Collected here are the effective hole mass and minimum direct gap of 12 crystals that contain tantalum, as obtained from r2SCAN calculations in VASP 6.6.1. Structural relaxation had already been done with PBEsol, and the calculations use those structures. As for the mean atomic mass, it follows from the formula rather than from the calculations.

| crystal | hole mass (mₑ) | minimum direct gap (eV) | mean atomic mass (u) |
|---|---|---|---|
| Ta2Te2Se9 (Fdd2) | 0.813 | 0.68 | 102 |
| Mg4Ta2Se9 (P-3c1) | 0.458 | 0.78 | 78 |
| Ba3Ta2PbO9 (P-3m1) | 0.545 | 2.90 | 75 |
| Ta2S5 (Pmmn) | 1.403 | 1.37 | 75 |
| Ta2Te2S9 (Fdd2) | 1.065 | 1.16 | 70 |
| Ba3Ta2SnO9 (P-3m1) | 0.515 | 1.72 | 69 |
| LaYTa2O8 (P2) | 2.101 | 4.65 | 60 |
| YTaO4 (P-4m2) | 1.345 | 3.29 | 56 |
| YTaO4 (P2_1) | 1.897 | 3.78 | 56 |
| CaTa2O6 (P4_2/mnm) | 2.441 | 3.11 | 55 |
| KLiTa2O6 (C2) | 1.641 | 4.87 | 50 |
| TaVO5 (P2_1/m) | 2.467 | 2.02 | 45 |

Of all the entries, KLiTa2O6 reaches the largest minimum direct gap and Ta2Te2Se9 the smallest minimum direct gap, at 4.87 eV and 0.68 eV respectively. On the whole, a higher mean atomic mass goes with a smaller minimum direct gap in this table. An exception to the tendency is found in LaYTa2O8 and TaVO5, where the mean atomic mass is higher for LaYTa2O8 (60 u versus 45 u) while the minimum direct gap of LaYTa2O8 is larger (4.65 eV versus 2.02 eV). A mean minimum direct gap of 3.29 eV is found for the 8 crystals that contain oxygen, compared with 1.00 eV for the others.